### The formation energy and density of crystals of two elements as calculated

The formation energy and density shown in the table for 9 crystals of two elements are not measured but computed, using PBEsol as implemented in VASP.

| crystal | structure | formation energy (eV/atom) | density (g/cm³) |
|---|---|---|---|
| Ag9Sn5 | P3m1 | 0.0901 | 9.216 |
| AgAu3 | Pmmn | −0.0324 | 17.159 |
| WSi2 | P6_422 | −0.3813 | 9.970 |
| CoSi2 | Cmce | −0.5594 | 5.228 |
| La2P | I4/mmm | −1.0049 | 6.566 |
| CuMo | R-3m | 0.3426 | 9.688 |
| BH3 | ReO3 type | 0.3849 | 1.048 |
| Cr2Mo5 | Fmmm | 0.0782 | 9.709 |
| LaIn | I4/mmm | −0.5432 | 7.280 |

In this table, the formation energy and the density show no clear relation to each other. AgAu3 stands out with a density of 17.159 g/cm³, the highest in the table, while the density of BH3, at 1.048 g/cm³, is the lowest.